# Density, transverse speed of sound and shear modulus for crystals that contain tantalum

We calculated the density, transverse speed of sound and shear modulus for 12 crystals that contain tantalum with PET-OMat-S in UPET, and the results are listed below. The mean atomic mass is worked out from the formula, not from the calculations.

| crystal | structure | density (g/cm³) | transverse speed of sound (km/s) | mean atomic mass (u) | shear modulus (GPa) |
|---|---|---|---|---|---|
| Ta3Si4Ge2 | C2 | 9.7 | 3.47 | 88.9 | 116 |
| Ta2SiGe | Pmc2_1 | 11.9 | 2.37 | 115.7 | 67 |
| TaNb5N6 | P-62m | 9.3 | 4.37 | 60.8 | 177 |
| TaNbP2 | Imm2 | 8.7 | 3.58 | 84.0 | 112 |
| Ba2TaSbO6 | P4/mmm | 7.2 | 2.92 | 67.3 | 61 |
| Ta2NbC3 | Cmmm | 12.0 | 3.80 | 81.8 | 174 |
| TaVNi4 | Pmmn | 10.4 | 2.52 | 77.8 | 66 |
| ZrTa2N3 | P-6m2 | 12.0 | 3.27 | 82.5 | 128 |
| TaNbVN3 | P-6m2 | 9.9 | 4.63 | 61.1 | 212 |
| TaNbMo2P4 | Imm2 | 8.0 | 3.99 | 73.7 | 128 |
| TaPt5 | C2/m | 20.2 | 2.15 | 192.7 | 94 |
| Ta2Ir | I4/mcm | 17.4 | 2.01 | 184.7 | 70 |

Of all the crystals in the table, TaNbVN3 has the highest transverse speed of sound, 4.63 km/s, and Ta2Ir has the lowest, 2.01 km/s. Crystals with a higher shear modulus mostly have a higher transverse speed of sound as well. The trend is not followed by TaPt5 and Ba2TaSbO6. The shear modulus of TaPt5 is higher (94 GPa, against 61 GPa for Ba2TaSbO6), while the transverse speed of sound of TaPt5, at 2.15 km/s, is lower than the 2.92 km/s of Ba2TaSbO6. Here is one more case that breaks the pattern. The shear modulus is higher for ZrTa2N3 (128 GPa) than for TaNbP2 (112 GPa), yet the transverse speed of sound of ZrTa2N3, 3.27 km/s, is lower than the 3.58 km/s found for TaNbP2. On average, the transverse speed of sound is 4.07 km/s for the 5 crystals that contain niobium and 2.67 km/s for the remaining ones.